This section collects the bulk modulus and elastic constant C44 of 13 crystals that contain germanium. Every value was obtained from r2SCAN calculations carried out in GPAW.

```
crystal                bulk modulus (GPa)  C44 (GPa)
MnCo2Ge (Heusler)                  215.00     144.90
CoGe (P2_13)                       178.35      96.86
TiNiGe (half-Heusler)              162.44     104.01
HfNiGe (half-Heusler)              159.15      96.28
HfTaGe2 (P4/mmm)                   142.48      39.47
Cu2Ge (antifluorite)               112.86      32.34
Si7Ge (P-43m)                       93.64      79.52
Si5Ge (P3m1)                        92.69      60.45
SiGe (P-3m1)                        84.97      52.63
Si3Ge5 (P-43m)                      81.40      73.36
Zn2Ge (antifluorite)                73.90      28.51
LiInGe (half-Heusler)               50.88      45.53
Li2CdGe (Heusler)                   42.96      46.51
```

Sorting the crystals by elastic constant C44 reveals a general tendency for the bulk modulus to be higher where the elastic constant C44 is higher. Comparing Si3Ge5 with HfTaGe2 shows a departure from the tendency: Si3Ge5 has the higher elastic constant C44 (73.36 GPa versus 39.47 GPa) but the lower bulk modulus (81.40 GPa versus 142.48 GPa). The two ends of the range in bulk modulus are marked by MnCo2Ge, with 215.00 GPa, and by Li2CdGe, with 42.96 GPa.